Calculated values of maximum atomic spin moments are given for 6 crystals of three elements. The calculations used revPBE in SIESTA. The geometries used were relaxed with LDA in advance. Mean atomic masses are taken from the formulae, not from the calculations.

| crystal | structure | max. spin moment of an atom (μB) | mean atomic mass (u) |
|---|---|---|---|
| Mg3MnTe4 | P-4m2 | 4.18 | 79.78 |
| TiMnCo2 | Heusler | 3.03 | 55.17 |
| Mg3FeTe4 | P-4m2 | 2.97 | 79.89 |
| MnMoN2 | P6_3/mmc | 2.15 | 44.73 |
| MnAlFe2 | Heusler | 2.07 | 48.40 |
| Y2Ru2O7 | Fd-3m | 0.31 | 44.72 |

On the whole, the maximum atomic spin moment rises with the mean atomic mass. Mg3FeTe4 and Mg3MnTe4 run against this: Mg3FeTe4 has the higher mean atomic mass (79.89 u against 79.78 u), yet its maximum atomic spin moment is smaller, 2.97 μB against 4.18 μB. With mean atomic mass values of 44.73 u and 44.72 u, MnMoN2 and Y2Ru2O7 are nearly matched, while their maximum atomic spin moment values of 2.15 μB and 0.31 μB are not. The largest maximum atomic spin moment belongs to Mg3MnTe4 and the smallest maximum atomic spin moment to Y2Ru2O7.